## Films that contain tin: surface energy relative to the bulk and H2 and band gap

The table below lists the surface energy relative to the bulk and H2 and band gap of 6 films that contain tin, all calculated with PBE in Quantum ESPRESSO.

| crystal | crystal structure | film | surface energy against bulk and H2 (J/m²) | band gap (eV) |
|---|---|---|---|---|
| GeSn(010) | Imm2 | 19.7 Å, H-capped | 0.414 | 0.0 |
| Si2GeSn3(010) | Imm2 | 4.3 Å, H-capped | 0.313 | 0.6 |
| SiSn(010) | Imm2 | 7.4 Å, H-capped | 0.224 | 1.0 |
| Si3Sn(11-20) | R3m | 8.1 Å, H-capped | 0.098 | 1.2 |
| Si2Ge3Sn(100) | Pmn2_1 | 6.2 Å, H-capped | 0.257 | 1.4 |
| SiGeSn2(11-20) | P3m1 | 4.3 Å, H-capped | 0.191 | 2.2 |

The highest surface energy relative to the bulk and H2 belongs to GeSn(010) (0.414 J/m²), the lowest to Si3Sn(11-20) (0.098 J/m²). As a rule, though with exceptions, the surface energy relative to the bulk and H2 is lower where the band gap is larger. Si2Ge3Sn(100) and SiSn(010) go against this. Si2Ge3Sn(100) has the larger band gap of the two (1.4 eV against 1.0 eV), yet its surface energy relative to the bulk and H2 is higher: 0.257 J/m² against 0.224 J/m².